Net spin moments per atom for crystals of three elements

I calculated the net spin moments per atom of 15 crystals of three elements with r2SCAN, using the unnamed plane-wave code, and put the results in the table below. The structures were relaxed beforehand with PBE, not with the method used for these values. The average atomic mass is fixed by the formula, so it doesn't depend on the calculations.

```
crystal,net moment per atom (μB),mean atomic mass (u)
TiV3O8 (Cmmm),0.25,27.4
CaMnF4 (I4/mcm),0.83,28.5
CaMnO2 (I4_1/amd),0.00,31.8
Co2RuO4 (Imma),0.37,40.4
VSn11O24 (Pmm2),0.01,48.4
Co5Ru3Si8 (Cm),0.10,51.4
Ti4FeCo3 (Im-3m),0.35,53.0
Al2Ga3Fe5 (C2/m),1.20,54.2
MnFe2Ni9 (Cmmm),1.37,57.9
MgMnSe2 (R3m),1.25,59.3
Mn3SnAs (R-3m),0.00,71.7
CsNdO2 (I4_1/amd),0.75,77.3
MnSn3Te4 (Pm-3m),0.00,115.2
FePdPt (Cm),1.33,119.1
PrSbTe (P4/nmm),0.67,130.1
```

I can't see any clear relation between the mean atomic mass and the net spin moment per atom in this table. The mean net spin moment per atom is 0.00 μB among the 3 crystals that contain tin, against 0.71 μB among those that don't.